Calculated values of electron affinity and ionisation energy across films that contain oxygen

This table summarises the electron affinity and ionisation energy of 11 films that contain oxygen. Each value comes from a PBE calculation run in VASP 6.6.1.

```
crystal         crystal structure                    film  electron affinity (eV)  ionisation energy (eV)
HfVO4(110)                 I4_1md                   7.1 Å                    4.70                   4.772
LuScO3(001)                     –  12 Å, O at the surface                    2.14                   6.059
SnSiO4(100)                     –   9 Å, O at the surface                    5.55                   7.388
K4I2O(100)                 I4/mmm                  13.4 Å                    1.84                   2.886
GeO2(100)                  rutile                  11.2 Å                    6.50                   8.279
NbVO4(100)                  I-4m2                   3.9 Å                    4.67                   4.711
AlGaWO6(100)              P-42_1m                   9.2 Å                    6.13                   7.533
MgZnO2(110)                P4/mmm                   6.4 Å                    3.46                   4.570
Mg2ZnCdO4(010)               Amm2                   8.0 Å                    4.78                   4.822
GeSnO4(100)               P-42_1m                   9.3 Å                    6.47                   7.903
SrHfCO(11-20)                 R3m                   3.4 Å                    2.21                   2.827
```

Of the crystals listed, GeO2(100) has the largest electron affinity (6.50 eV) and K4I2O(100) the smallest (1.84 eV). On the whole, the electron affinity tends to rise with the ionisation energy. LuScO3(001) and NbVO4(100) go against this tendency. LuScO3(001) has the higher ionisation energy (6.059 eV against 4.711 eV), yet its electron affinity is smaller (2.14 eV against 4.67 eV).